We calculated the volume per atom, lattice parameter c and net spin moment per atom outside the frozen 4f shells of 8 crystals of space group P-6 that contain phosphorus with PBE. The calculations were run in VASP. The results are in the table. The mean atomic mass is fixed by the formula. The calculations do not change it. PBE usually gives volumes slightly larger than measured ones. So the densities are slightly too low.

```
crystal       volume per atom (Å³)  mean atomic mass (u)  c (Å)  net moment per atom, without frozen 4f (μB)
Tm2Fe12P7                    11.91                    58  3.627                                         0.03
Tm2Ni12P7                    12.25                    60  3.663                                         0.00
Tb2Ni12P7                    12.41                    59  3.693                                         0.00
Pr2Co12P7                    12.42                    57  3.638                                         0.26
Ho2Mn12P7                    12.73                    57  3.592                                         0.76
Pr2Ni12P7                    12.82                    57  3.757                                         0.00
Ho2V6Ni6P7                   13.17                    57  3.659                                         0.15
Nd2Fe12As4P3                 13.35                    64  3.728                                         0.12
```

- Crystals with a larger net spin moment per atom outside the frozen 4f shells mostly have a smaller lattice parameter c. This is a trend, not a strict rule.
- The trend does not hold for Ho2V6Ni6P7 and Tm2Fe12P7. Ho2V6Ni6P7 has a net spin moment per atom outside the frozen 4f shells of 0.15 μB and Tm2Fe12P7 one of 0.03 μB. Still, the lattice parameter c of Ho2V6Ni6P7 is larger: 3.659 Å against 3.627 Å.
- Taking only the 4 crystals that contain nickel, the mean net spin moment per atom outside the frozen 4f shells is 0.04 μB. Taking all the others, it is 0.29 μB.